**Results for crystals that contain zirconium: formation energy, mean nearest-neighbour distance and density**

Calculations with PBEsol in SIESTA gave the formation energy, mean nearest-neighbour distance and density of 6 crystals that contain zirconium. These values are collected in the table. The mean atomic mass comes from the formula alone. No calculation is needed for it.

```
crystal                mean atomic mass (u)  formation energy (eV/atom)  mean nearest-neighbour distance (Å)  density (g/cm³)
ZrPtSi (half-Heusler)                 104.8                      −1.058                               2.6334            9.284
Sr3Zr3Co2Ni2 (Cm)                      77.2                       0.122                               2.5679            5.730
ZrTiTaNiSi4 (Pm)                       61.4                      −0.576                               2.4157            6.743
ZrTiMoN3 (P3m1)                        46.2                      −1.625                               2.1559            7.410
Sr2ZrRuO6 (P4/mmm)                     46.4                      −2.725                               2.1536            5.894
ZrSi4GeN8 (C2/m)                       27.7                      −0.989                               1.8595            4.782
```

Where the mean atomic mass is higher, the mean nearest-neighbour distance is mostly larger too. Sr2ZrRuO6 is an exception. Its mean atomic mass is higher than that of ZrTiMoN3, 46.4 u against 46.2 u. Yet its mean nearest-neighbour distance is smaller, 2.1536 Å against 2.1559 Å. ZrPtSi has the largest mean nearest-neighbour distance in the table, at 2.6334 Å. ZrSi4GeN8 has the smallest, at 1.8595 Å.